# Crystals that contain titanium: Young's modulus, elastic constant C12 and transverse speed of sound

Calculations with SevenNet-0+D3(BJ) in SevenNet were carried out for 18 crystals that contain titanium. The table gives the resulting Young's modulus, elastic constant C12 and transverse speed of sound. Unlike the other columns, the mean atomic mass is not obtained from the calculations but from the composition.

| crystal | structure | mean atomic mass (u) | Young's modulus (GPa) | C12 (GPa) | transverse speed of sound (km/s) |
|---|---|---|---|---|---|
| Mg2TiSiO6 | R3 | 22.06 | 227 | 145.77 | 4.8 |
| Lu4Ti3O12 | R-3 | 54.50 | 218 | 171.29 | 3.2 |
| NaCeTi2O6 | Fm-3m | 35.48 | 240 | 107.71 | 4.3 |
| Ti5SiN8 | F-43m | 27.11 | 236 | 194.17 | 4.5 |
| TiNiGe | half-Heusler | 59.73 | 96 | 136.12 | 2.3 |
| LiTi2BiO6 | P4/mmm | 40.76 | 187 | 107.35 | 3.5 |
| TiPdGe | half-Heusler | 75.64 | 30 | 137.76 | 1.2 |
| TiSiO4 | F-43m | 23.32 | 67 | 108.31 | 3.6 |
| TiNiSn | half-Heusler | 75.09 | 81 | 97.12 | 2.0 |
| MgTiO3 | R3c | 24.03 | 186 | 126.80 | 4.3 |
| CdTiO3 | R3c | 41.65 | 137 | 133.58 | 2.9 |
| TiSiO4 | R-3m | 23.32 | 79 | 84.34 | 3.9 |
| TiNiSi | half-Heusler | 44.88 | 119 | 129.23 | 2.8 |
| NaTi2BiO6 | Fm-3m | 42.37 | 221 | 109.27 | 3.7 |
| NaScTi2O6 | Fm-3m | 25.97 | 247 | 109.60 | 5.0 |
| ZrHfTiGeO8 | I-4 | 43.18 | 151 | 176.51 | 2.8 |
| Ba2TiPbO6 | P4/mmm | 62.57 | 199 | 79.62 | 3.3 |
| Ba2TiPbO6 | Fm-3m | 62.57 | 184 | 70.68 | 3.2 |

NaScTi2O6 shows the highest Young's modulus, 247 GPa, whereas TiPdGe shows the lowest, 30 GPa. Crystals with a higher Young's modulus tend to have a higher transverse speed of sound as well. ZrHfTiGeO8 and TiSiO4 (F-43m) run against this tendency. ZrHfTiGeO8 has the higher Young's modulus of the two (151 GPa against 67 GPa), yet its transverse speed of sound is lower (2.8 km/s against 3.6 km/s). Another exception concerns Lu4Ti3O12 and TiSiO4 (R-3m). Of the two, Lu4Ti3O12 has the higher Young's modulus, 218 GPa as opposed to 79 GPa. Its transverse speed of sound, however, is lower than that of TiSiO4 (R-3m), at 3.2 km/s against 3.9 km/s.